We calculated the minimum direct gap, mean nearest-neighbour distance and electron affinity of 13 films with (001) faces with r2SCAN. The calculations used VASP 6.6.1. The table gives the results.

| crystal | crystal structure | film | minimum direct gap (eV) | mean nearest-neighbour distance (Å) | electron affinity (eV) |
|---|---|---|---|---|---|
| AgCl(001) | rock salt | 8.2 Å | 3.0 | 2.74 | 4.1 |
| SiO2(001) | C2/c | 3.4 Å | 5.7 | 1.67 | 3.1 |
| SiGeO4(001) | C2 | 6.3 Å | 3.6 | 1.62 | 4.8 |
| ZrTiO4(001) | P2_1 | 15.3 Å | 2.9 | 1.95 | 1.2 |
| BaBr2(001) | Pnma | 19.7 Å | 4.9 | 3.25 | 1.6 |
| LuAgSe2(001) | P2_12_12_1 | 13.4 Å | 1.7 | 2.64 | 4.4 |
| CsAgCl2(001) | Cmcm | 11.1 Å | 3.3 | 2.79 | 2.4 |
| PbF2(001) | Pnma | 11.5 Å | 5.1 | 2.38 | 1.7 |
| CsBaI3(001) | Pnma | 10.1 Å | 4.2 | 3.53 | 1.6 |
| PbTe(001) | rock salt | 12.9 Å | 1.4 | 3.06 | 3.4 |
| YN(001) | rock salt | 7.3 Å | 0.8 | 2.37 | 2.5 |
| RbBSe3(001) | P2_1/c | 5.9 Å | 1.9 | 2.28 | 3.0 |
| InI(001) | Cmcm | 7.0 Å | 2.3 | 3.16 | 3.3 |

The mean nearest-neighbour distance does not follow the electron affinity in any clear way here. CsBaI3(001) has the largest mean nearest-neighbour distance, 3.53 Å. SiGeO4(001) has the smallest mean nearest-neighbour distance, 1.62 Å.